We calculated the band gap and mean nearest-neighbour distance of 9 crystals that contain aluminium with PBEsol+D3, using SIESTA, and the results are given below.

```
crystal            structure  band gap (eV)  mean nearest-neighbour distance (Å)
Al2O3                    R-3          5.815                                 1.85
Al2O3                   C2/m          4.556                                 1.79
LaAlO3      cubic perovskite          3.434                                 2.04
AlBN2                  P-4m2          2.934                                 1.69
HgAl2Se4                 I-4          1.648                                 2.45
Al2HgTe4                 I-4          1.262                                 2.66
AlInAs2                P-4m2          0.800                                 2.51
AlBP2                  P-4m2          0.543                                 2.11
AlGaIn2Se6             P-6m2          0.000                                 2.57
```

Where the mean nearest-neighbour distance was larger, the band gap was usually smaller. A counterexample was Al2O3 (R-3) compared with AlBN2. Its mean nearest-neighbour distance of 1.85 Å exceeded the 1.69 Å of AlBN2, but its band gap of 5.815 eV was larger than the 2.934 eV of AlBN2. A further exception appeared when Al2HgTe4 was compared with AlBP2. Despite the larger mean nearest-neighbour distance of Al2HgTe4 (2.66 Å, against 2.11 Å for AlBP2), the band gap of Al2HgTe4 came out larger: 1.262 eV for Al2HgTe4 and 0.543 eV for AlBP2. For the crystals that contain oxygen, 3 in all, the mean band gap came to 4.602 eV. The others averaged 1.198 eV. For band gap, the extremes were Al2O3 (R-3) at 5.815 eV and AlGaIn2Se6 at 0.000 eV. PBEsol+D3 usually gives band gaps below the measured ones.